The table lists volume per atom and density for 10 crystals of three elements, calculated with GFN1-xTB in tblite 0.8.0. Mean atomic masses are taken from the formulas, not from the calculations.

```
crystal   structure  volume per atom (Å³)  mean atomic mass (u)  density (g/cm³)
In7As2P5        R3m                 26.96                 79.18            4.876
SiGe2Sn        Fmm2                 26.69                 73.01            4.542
Si3GeSn2      I-4m2                 25.74                 65.72            4.239
In6As5N        P31m                 25.52                 89.79            5.842
Ga2InAs3       C222                 24.39                 79.84            5.435
Si5GeSn2         Cm                 24.30                 56.31            3.848
Ga3As2P        Imm2                 23.45                 65.00            4.603
Al2GaAs3         Cm                 22.44                 58.08            4.298
Si4GeC5        Imm2                 11.46                 24.50            3.550
Ti7C2N5        C2/m                  9.41                 30.65            5.408
```

The highest density belongs to In6As5N, at 5.842 g/cm³. The lowest belongs to Si4GeC5, at 3.550 g/cm³. Crystals with a higher mean atomic mass mostly have a higher density as well.

Compare Si3GeSn2 and Ti7C2N5: mean atomic mass 65.72 u against 30.65 u, density 4.239 g/cm³ against 5.408 g/cm³. Here the higher mean atomic mass comes with a density that is lower. Larger volume per atom makes Si3GeSn2 less dense than Ti7C2N5: 25.74 Å³ against 9.41 Å³. This outweighs the heavier atoms of Si3GeSn2, since density is mean atomic mass over volume per atom.